VASP was used with PBE to calculate formation energy, effective electron mass and effective hole mass. The calculations cover 13 crystals that contain aluminium. The table below gives the results.

```
crystal             formation energy (eV/atom)  electron mass (mₑ)  hole mass (mₑ)
Al2GaIn2P5 (R3m)                        −0.397                0.12            0.24
Al5SbAs2P2 (R3m)                        −0.434                0.34            0.28
Al3GaB2As4P2 (Cm)                       −0.207                0.28            0.26
Al5AuS8 (F-43m)                         −0.917                0.21            0.94
ScAlGa2In2N6 (Cm)                       −0.571                0.17            0.70
Al2Ga3In3N8 (P3m1)                      −0.399                0.11            0.37
ScAlInN3 (P-3m1)                        −0.844                0.40            0.67
Al3Ga2Sb5 (Cm)                          −0.162                0.04            0.09
Al2O3 (R3m)                             −2.930                0.35            0.77
Al4GaInN6 (Cm)                          −0.958                0.25            0.75
Sc3AlIn2N6 (P3m1)                       −0.974                0.26            0.87
Al5Sb2P3 (R3m)                          −0.358                0.36            0.25
AlIn6P7 (R3m)                           −0.275                0.06            0.15
```

In this table, a larger effective hole mass tends to go with a lower formation energy. The tendency has exceptions. The tendency does not hold for every pair. For Al3GaB2As4P2, the effective hole mass is larger than for Al2GaIn2P5 (0.26 mₑ and 0.24 mₑ), but the formation energy is higher (−0.207 eV/atom and −0.397 eV/atom). For Al3Ga2Sb5, the formation energy is −0.162 eV/atom. No other crystal in the table reaches this value. At the other end, Al2O3 has the lowest formation energy, −2.930 eV/atom.

Not all of these crystals are known to be makeable. Some exist only on paper, and calculations of this kind do not settle the question.